## A table of degree of spin polarisation near the Fermi level, maximum atomic spin moment, Fermi velocity and density of states near the Fermi level for crystals that contain manganese

The table lists the degree of spin polarisation near the Fermi level, maximum atomic spin moment, Fermi velocity and density of states near the Fermi level of 11 crystals that contain manganese, calculated with PBEsol in VASP 6.6.1.

| crystal | degree of spin polarisation (%) | max. spin moment of an atom (μB) | mean Fermi velocity (×10⁵ m/s) | DOS within 0.2 eV of the Fermi level (states/eV per atom) |
|---|---|---|---|---|
| MnCoSe (half-Heusler) | 99 | 3.366 | 3.0 | 0.5 |
| MnMo (R-3m) | 3 | 0.663 | 3.7 | 1.4 |
| Ta2MnFe (P4/mmm) | 58 | 0.939 | 3.7 | 0.7 |
| Nb2MnFe (P4/mmm) | 48 | 0.997 | 3.3 | 0.8 |
| Mg3Mn (Cu3Au type) | 52 | 3.568 | 4.7 | 0.7 |
| MnInPd2 (Heusler) | 22 | 3.867 | 7.0 | 0.5 |
| MnAlPt2 (Heusler) | 19 | 3.686 | 6.2 | 0.5 |
| Mn2NiPt (Cmmm) | 31 | 3.592 | 3.9 | 0.6 |
| MnCoTe (half-Heusler) | 100 | 3.432 | 4.7 | 0.4 |
| MnZnSeS (R3m) | 8 | 4.167 | 3.1 | 0.4 |
| MnFePt2 (Pmmm) | 14 | 3.392 | 3.2 | 1.0 |

The maximum atomic spin moment broadly decreases as the density of states near the Fermi level increases across the table. The trend does not hold for Mg3Mn relative to MnCoSe. The density of states near the Fermi level is higher for Mg3Mn (0.7 states/eV per atom) than for MnCoSe (0.5 states/eV per atom), while the maximum atomic spin moment is larger for Mg3Mn (3.568 μB) than for MnCoSe (3.366 μB). MnInPd2 and MnCoTe also break the trend: the density of states near the Fermi level of MnInPd2 is higher, at 0.5 states/eV per atom compared with 0.4 states/eV per atom, yet its maximum atomic spin moment is larger, at 3.867 μB compared with 3.432 μB.